## Table: band gaps for crystals of space group I4mm

Below are calculated band gaps for 7 crystals of space group I4mm. The method throughout is r2SCAN, and the code is GPAW. Keep in mind that the geometries were taken from a PBE relaxation done beforehand. The mean atomic mass column is taken from the formula, not from any of the runs.

| crystal | mean atomic mass (u) | band gap (eV) |
|---|---|---|
| CeCu2SiGe | 73.6 | 0.000 |
| Al3NiW | 64.7 | 0.000 |
| TiWO5 | 44.5 | 1.057 |
| SrTi2PbO6 | 48.7 | 2.381 |
| CaTi2PbO6 | 43.9 | 2.429 |
| BaTi2PbO6 | 53.6 | 2.553 |
| MgTi2PbO6 | 42.3 | 2.582 |

Do not expect a clean trend down the group here: in MgTi2PbO6 2.582 eV, CaTi2PbO6 2.429 eV, SrTi2PbO6 2.381 eV, BaTi2PbO6 2.553 eV the band gap neither rises nor falls throughout. On the whole, the band gap goes down as the mean atomic mass goes up. Expect some exceptions. An exception to watch for is BaTi2PbO6. Its mean atomic mass of 53.6 u is above the 44.5 u of TiWO5, and still its band gap (2.553 eV) is larger than that of TiWO5 (1.057 eV). The mean atomic mass barely differs between TiWO5 (44.5 u) and CaTi2PbO6 (43.9 u). The band gap does: 1.057 eV against 2.429 eV.